Crystals that contain cobalt: minimum direct gaps

For 8 crystals that contain cobalt, the minimum direct gaps were calculated with HSEsol, using VASP 6.6.1. The values are given in the table below. All calculations were performed on structures previously relaxed with PBEsol. The mean atomic mass is determined by the formula alone and does not come from the calculations.

| crystal | mean atomic mass (u) | minimum direct gap (eV) |
|---|---|---|
| CoSbS (P2_13) | 70.92 | 1.485 |
| NbCoSi (half-Heusler) | 59.97 | 1.894 |
| TaCoSn (half-Heusler) | 119.53 | 1.954 |
| ZrCoSb (half-Heusler) | 90.64 | 2.553 |
| ZrCoP (half-Heusler) | 60.38 | 2.895 |
| CdCo2SnO6 (R3) | 44.50 | 3.352 |
| NaCoO2 (R-3m) | 28.48 | 3.959 |
| LiCoO2 (R-3m) | 24.47 | 4.196 |

The smallest minimum direct gap is obtained for CoSbS, with 1.485 eV, and the largest for LiCoO2, with 4.196 eV. As a rule, the crystals with the larger minimum direct gap are those with the lower mean atomic mass.

An exception is found in TaCoSn and CoSbS: TaCoSn has the larger minimum direct gap of the two (1.954 eV against 1.485 eV), yet its mean atomic mass is higher than that of CoSbS (119.53 u against 70.92 u). A mean minimum direct gap of 3.836 eV is found for the 3 crystals that contain oxygen, compared with 2.156 eV for the rest.